For 6 crystals of space group P-1 I ran rVV10 calculations in the unnamed plane-wave code. The table gives the resulting volume per atom and Young's modulus.

| crystal | volume per atom (Å³) | Young's modulus (GPa) |
|---|---|---|
| H2C9S2Br2N2 | 14.24 | 21.57 |
| HgH4C3NCl2 | 13.82 | 15.19 |
| SiH22C16Br6N2F2 | 11.81 | 11.67 |
| H7C14BrN2 | 10.79 | 14.99 |
| H13C16NO2 | 8.64 | 13.65 |
| CoCuH4O4 | 8.29 | 65.95 |

Of all entries, CoCuH4O4 has the highest Young's modulus (65.95 GPa) and SiH22C16Br6N2F2 the lowest (11.67 GPa). There is no obvious link between the Young's modulus and the volume per atom in these data. HgH4C3NCl2 and H7C14BrN2 have nearly the same Young's modulus, 15.19 GPa and 14.99 GPa, but clearly different volumes per atom: 13.82 Å³ and 10.79 Å³.

Calculations of this kind do not show whether all of these crystals can be made. Some exist only on paper.